Listed below are 12 crystals of two elements together with their volume per atom and density, as calculated with r2SCAN+D4 in VASP. Unlike the other columns, the mean atomic mass is not calculated but read off from the formula.

```
crystal             volume per atom (Å³)  density (g/cm³)  mean atomic mass (u)
BaCu (rock salt)                    35.7             4.68                   100
PbTe (rock salt)                    34.4             8.08                   167
TiTe (zinc blende)                  29.8             4.88                    88
PbSe (rock salt)                    29.1             8.16                   143
PbSe (CsCl type)                    26.8             8.88                   143
PbS (rock salt)                     26.4             7.54                   120
InP (zinc blende)                   25.5             4.75                    73
MoSe2 (P6_3/mmc)                    20.8             6.76                    85
SnO (P4/nmm)                        17.3             6.46                    67
NbRu (P4/mmm)                       15.7            10.24                    97
TiC (rock salt)                     10.1             4.92                    30
LiF (wurtzite)                       9.7             2.22                    13
```

On the whole, the density is higher in crystals whose mean atomic mass is higher, although not in every case. One exception is BaCu: its mean atomic mass of 100 u is higher than that of SnO (67 u), but its density, 4.68 g/cm³, is lower than the 6.46 g/cm³ of SnO. Density is the mean atomic mass divided by the volume per atom. For BaCu the heavier atoms are outweighed by the larger volume, 35.7 Å³ compared with 17.3 Å³ for SnO, and so BaCu is less dense. The density spans a range from 2.22 g/cm³ for LiF to 10.24 g/cm³ for NbRu.